## Crystals of space group P-6m2, effective electron mass and band gap

I ran r2SCAN calculations in VASP 6.6.1 for 13 crystals of space group P-6m2, and the table collects their effective electron mass and band gap.

```
crystal	electron mass (mₑ)	band gap (eV)
HfSiO4	0.652	5.35
LaYAu2O4	0.539	3.06
ScAlIn2O6	0.297	2.82
Ca3ZnO4	0.411	2.54
Na3AgC2O6	0.519	2.12
SrCaPt2O6	0.885	1.91
Ca2PBr	0.324	1.67
KMgScH6	0.694	1.48
Mg4As2Te	0.158	1.28
InAlN2	0.163	1.17
Mg4As2Se	0.165	1.08
Mg4As2S	0.188	1.07
AlGaIn2S6	0.148	0.76
```

On the whole, band gap rises with effective electron mass in this table, with some exceptions. One exception is KMgScH6: its effective electron mass is larger than that of ScAlIn2O6 (0.694 mₑ against 0.297 mₑ), yet its band gap is smaller (1.48 eV against 2.82 eV). The largest effective electron mass in the table belongs to SrCaPt2O6 (0.885 mₑ), the smallest to AlGaIn2S6 (0.148 mₑ).